Computed density, Debye temperature and shear modulus for crystals of space group P-6

For 21 crystals of space group P-6, we calculated the density, Debye temperature and shear modulus with PET-OMat-S, using UPET 0.3.1. The results are collected in the table below.

```
crystal      density (g/cm³)  elastic Debye temperature (K)  shear modulus (GPa)
ZrWN2                  10.58                         535.58                143.4
V3Al3N8                 3.25                         537.26                 44.8
NbVC2                   6.27                         581.43                 94.9
Ta3V2CrC6               9.77                         490.12                103.5
HfCrN2                 10.03                         487.84                104.8
HfNbN2                 10.18                         540.81                144.1
TiTa2Nb2WN6            10.54                         567.16                156.0
Ba3Sr3Zn2N6             4.94                         282.49                 27.7
Ti3Co3SiGe2             6.74                         481.77                 80.5
Pt6Si2Ge               15.78                         214.45                 38.4
ZrMoN2                  7.55                         601.95                128.8
Ta3NbV2N6              10.43                         572.42                152.7
Fe6SiGeSn               7.72                         309.63                 36.8
Hf3Ru3BiAsP            12.26                         287.92                 61.3
ZrHf2W3N6              12.67                         493.31                145.7
Mg5Co9As7               6.58                         347.88                 41.5
TaMoN2                 11.33                         491.92                123.9
ZrTa2Nb2WN6            10.66                         560.10                157.9
Ta3Co3SiGe2            11.80                         373.19                 85.8
Hf6FeTeS               12.33                         258.18                 53.3
Zr2HfW3N6              11.58                         513.63                144.9
```

As a rule, though not a strict one, the shear modulus increases along with the Debye temperature. One exception is given by NbVC2 and ZrHf2W3N6: the Debye temperature is higher for NbVC2 (581.43 K) than for ZrHf2W3N6 (493.31 K), while the shear modulus is lower for NbVC2 (94.9 GPa) than for ZrHf2W3N6 (145.7 GPa). For V3Al3N8 and HfNbN2 the Debye temperature is nearly the same, 537.26 K and 540.81 K, whereas the shear modulus differs clearly: 44.8 GPa for V3Al3N8 and 144.1 GPa for HfNbN2.